# Calculated change in volume per atom and distance to the site's neighbours: point defects in crystals that contain palladium

This table gives calculated values of the change in volume per atom and distance to the site's neighbours for 12 point defects in crystals that contain palladium. All values come from PET-OMAD-S calculations run in UPET.

| crystal | crystal structure | defect | change in volume (%) | mean distance to neighbours (Å) |
|---|---|---|---|---|
| PdSb2 | Pa-3 | 12.5% Ge | -2.55 | 2.62 |
| BaPd2AsP | P4mm | 16.7% Sr | -1.92 | 3.40 |
| PdPb2 | I4/mcm | Ga-doped, cell of 24 atoms | -1.61 | 3.32 |
| Pd | fcc | Ga-doped, cell of 27 atoms | -0.26 | 2.71 |
| LaPd2Ge2 | I4/mmm | 10% Ga | 0.14 | 2.52 |
| PdPt3Si3Ge | Pm | 8.33% Al | 0.17 | 2.65 |
| TiPd3 | P6_3/mmc | 2.78% Au | 0.37 | 2.76 |
| PdTe2 | Pa-3 | Bi-doped, cell of 24 atoms | 0.37 | 2.83 |
| CaPd2Ge2 | I4/mmm | Sr-doped, cell of 25 atoms | 1.07 | 3.31 |
| ZnPd | P4/mmm | In-doped, cell of 32 atoms | 1.82 | 2.77 |
| PdPtIr2Si4 | Pm | 12.5% In | 3.58 | 2.72 |
| Pd2Pt2Si3Ge | Pm | 16.7% Bi, −1.6% biaxial strain in the (001) plane | 6.42 | 2.86 |

Of all crystals in the table, BaPd2AsP with 16.7% Sr has the largest distance to the site's neighbours (3.40 Å), and LaPd2Ge2 with 10% Ga has the smallest distance to the site's neighbours (2.52 Å). The change in volume per atom and the distance to the site's neighbours vary here without any evident relation to each other.